Using VASP at the PBEsol level, we have calculated the ionisation energy and mean nearest-neighbour distance of 9 films that contain nitrogen, and the table below sets them side by side.

```
crystal,crystal structure,film,ionisation energy (eV),mean nearest-neighbour distance (Å)
MgSnN2(11-20),R3m,5.1 Å,5.0,1.994
B3P2N(100),Imm2,9.0 Å,5.7,1.663
In3As2N(100),Imm2,4.0 Å,5.3,2.248
Al2PN(11-20),R3m,3.5 Å,5.9,1.927
AlGaPN(11-20),P3m1,3.5 Å,5.7,1.919
CaCd2C3N6(010),C2/m,10.7 Å,5.4,1.500
AlGa4N5(100),I-4,10.6 Å,5.8,1.885
GaIn2As2N(100),Imm2,5.8 Å,4.9,2.187
Li4PC2N3(110),Amm2,6.0 Å,4.7,1.586
```

Comparing the mean nearest-neighbour distance with the ionisation energy, we find no clear pattern connecting the two for these crystals. Of the crystals in the table, In3As2N(100) has the largest mean nearest-neighbour distance, 2.248 Å, and CaCd2C3N6(010) the smallest, 1.500 Å.